### Lattice parameter a, density, formation energy and band gap in crystals of space group Pmm2

Listed here are 6 crystals of space group Pmm2 with their lattice parameter a, density, formation energy and band gap, as calculated with PBE+D3 in SIESTA.

```
crystal       a (Å)  density (g/cm³)  formation energy (eV/atom)  band gap (eV)
Mg3AsP       4.2383              2.6                     −0.5781            1.2
CsRb6Na5O12  3.9287              3.5                     −1.1670            1.5
CsRb3Na2O6   3.9395              3.6                     −1.1686            1.2
Cs5Rb6NaO12  4.1606              4.1                     −1.2343            1.6
Ga3InSb4     4.4505              5.4                     −0.1502            0.0
Ba2Sr3CdO6   3.6730              5.8                     −2.6493            1.8
```

- On the whole, the band gap is smaller where the lattice parameter a is larger.
- Compare Cs5Rb6NaO12 and CsRb6Na5O12. Although the lattice parameter a of Cs5Rb6NaO12 (4.1606 Å) is larger than that of CsRb6Na5O12 (3.9287 Å), the band gap of Cs5Rb6NaO12 (1.6 eV) is larger than that of CsRb6Na5O12 (1.5 eV).
- I find the largest lattice parameter a for Ga3InSb4 and the smallest for Ba2Sr3CdO6, at 4.4505 Å and 3.6730 Å respectively.

With PBE+D3, I expect band gaps that are usually smaller than the measured values.